The table lists mean nearest-neighbour distance and Young's modulus for 10 crystals that contain sulfur. All values were calculated with SevenNet-0+D3(BJ) in SevenNet.

\begin{tabular}{lrrr}
\hline
crystal & structure & mean nearest-neighbour distance (Å) & Young's modulus (GPa) \\
\hline
Li3PSe2S2 & Fmm2 & 2.23 & 17 \\
HgS & zinc blende & 2.57 & 21 \\
Bi4S4I3Cl & Pm & 2.80 & 24 \\
Sb4Te3S3 & C2/m & 2.79 & 30 \\
Sb4Se5S & Pmn2\_1 & 2.69 & 33 \\
Ga8Se7S & P3m1 & 2.45 & 37 \\
Sb2S3 & R-3m & 2.70 & 38 \\
Bi3SbS6 & R3m & 2.76 & 39 \\
Zr3HfS8 & P-43m & 2.57 & 47 \\
CuBSeS & I2\_12\_12\_1 & 2.04 & 86 \\
\hline
\end{tabular}

Between the mean nearest-neighbour distance and the Young's modulus, this table shows no clear connection.